We calculated the maximum atomic spin moment and density of states near the Fermi level of 11 crystals that contain iron with PBEsol, using GPAW 26.7.0. The results are collected in the table. The crystal structures had been relaxed with PBE before these calculations. The mean atomic mass needed no calculation beyond the formula.

| crystal | structure | max. spin moment of an atom (μB) | mean atomic mass (u) | DOS within 0.2 eV of the Fermi level (states/eV per atom) |
|---|---|---|---|---|
| FeCoSiGe | P4mm | 0.42 | 53.87 | 0.581 |
| FeB | Pnma | 1.21 | 33.33 | 0.797 |
| MgFeB4 | P6/mmm | 1.92 | 20.57 | 0.464 |
| GaFe3Bi | R-3m | 2.16 | 89.25 | 0.598 |
| Fe3Sn | P6_3/mmc | 2.29 | 71.56 | 0.659 |
| FeCo5 | P-3m1 | 2.38 | 58.42 | 1.106 |
| Fe3Co | Cmmm | 2.43 | 56.62 | 0.846 |
| CrFeNiPt | P4mm | 2.73 | 90.40 | 0.989 |
| Fe3Co2Ni | P4/mmm | 2.78 | 57.35 | 1.064 |
| Fe2Co2NiPd3 | P2/m | 2.91 | 75.94 | 0.916 |
| Fe2Ni3Pt3 | P-4m2 | 3.05 | 109.13 | 0.847 |

There was a general trend in the table for the density of states near the Fermi level to be higher when the maximum atomic spin moment was larger. The trend did not hold for Fe2Ni3Pt3 and FeCo5: Fe2Ni3Pt3 had the larger maximum atomic spin moment (3.05 μB, against 2.38 μB for FeCo5), but its density of states near the Fermi level, 0.847 states/eV per atom, was lower than that of FeCo5, 1.106 states/eV per atom. We saw the same kind of deviation for GaFe3Bi and FeB. Here GaFe3Bi showed the larger maximum atomic spin moment (2.16 μB, compared with 1.21 μB for FeB), but the density of states near the Fermi level computed for GaFe3Bi, 0.598 states/eV per atom, was lower than the 0.797 states/eV per atom computed for FeB. The maximum atomic spin moment ranged from 0.42 μB for FeCoSiGe to 3.05 μB for Fe2Ni3Pt3. We split the table into the 4 crystals that contain nickel and the rest. Their mean maximum atomic spin moments were 2.87 μB and 1.83 μB.